Covered here: 12 crystals of the CsCl type, each with its lattice parameter a and density of states near the Fermi level as calculated by rSCAN in GPAW.

| crystal | a (Å) | DOS within 0.2 eV of the Fermi level (states/eV per atom) |
|---|---|---|
| ZnO | 2.64 | 0.0 |
| ZrOs | 3.27 | 0.2 |
| ZnAu | 3.15 | 0.2 |
| AlRh | 2.99 | 0.3 |
| AlPd | 3.05 | 0.3 |
| GaPd | 3.07 | 0.3 |
| YCu | 3.46 | 0.6 |
| TaMo | 3.22 | 0.6 |
| VMo | 3.06 | 0.7 |
| YZn | 3.56 | 0.9 |
| LaZn | 3.75 | 1.0 |
| YMg | 3.81 | 1.1 |

Lattice parameter a and density of states near the Fermi level tend to rise together here: where the lattice parameter a is larger, the density of states near the Fermi level is usually higher too. ZrOs and VMo run against this tendency: ZrOs has the larger lattice parameter a of the two (3.27 Å against 3.06 Å), yet its density of states near the Fermi level is lower (0.2 states/eV per atom against 0.7 states/eV per atom). Crystals that contain yttrium, 3 in all, reach a mean lattice parameter a of 3.61 Å. The remaining ones come to 3.13 Å. YMg has the largest lattice parameter a in the table, at 3.81 Å, and ZnO the smallest, at 2.64 Å.